**Crystals that contain boron compared by estimated Vickers hardness, Poisson's ratio, longitudinal speed of sound and Grüneisen parameter**

The table below holds calculated values of estimated Vickers hardness, Poisson's ratio, longitudinal speed of sound and Grüneisen parameter for 14 crystals that contain boron. All of them come from PET-OMAD-S runs in UPET.

| crystal | structure | estimated Vickers hardness (GPa) | Poisson's ratio | longitudinal speed of sound (km/s) | Grüneisen parameter at 300 K |
|---|---|---|---|---|---|
| B6Sb5As | Cm | 11 | 0.222 | 5.7 | 0.765 |
| GaB2Sb3 | P3m1 | 6 | 0.282 | 4.6 | 0.612 |
| GaBSb2 | P-4m2 | 6 | 0.267 | 4.5 | 0.703 |
| GaB3P4 | P-43m | 14 | 0.214 | 8.7 | 0.722 |
| Ga2BSb3 | P3m1 | 5 | 0.278 | 4.2 | 0.729 |
| Ga3BN4 | P-43m | 19 | 0.260 | 8.1 | 0.846 |
| InBP2 | P3m1 | 7 | 0.284 | 5.8 | 0.624 |
| BN | zinc blende | 51 | 0.146 | 15.2 | 0.818 |
| InB3As4 | P-43m | 8 | 0.278 | 5.6 | 1.041 |
| B2PN | P-4m2 | 28 | 0.172 | 12.2 | 0.826 |
| AlBN2 | Cm | 25 | 0.234 | 11.9 | 1.032 |
| Al5BN6 | P31m | 20 | 0.241 | 10.9 | 0.805 |
| AlB3P4 | P-43m | 13 | 0.229 | 9.5 | 0.680 |
| AlB2P3 | Imm2 | 13 | 0.226 | 9.3 | 0.898 |

InBP2 has the highest Poisson's ratio in the table, 0.284, and BN the lowest, 0.146. The table shows a tendency for the estimated Vickers hardness to decrease as the Poisson's ratio increases. Compare Ga3BN4 with B6Sb5As: Ga3BN4 has the higher Poisson's ratio (0.260 versus 0.222) but the higher estimated Vickers hardness (19 GPa versus 11 GPa). Averaged over the 5 crystals that contain nitrogen, the Poisson's ratio is 0.211. The remaining crystals average 0.253.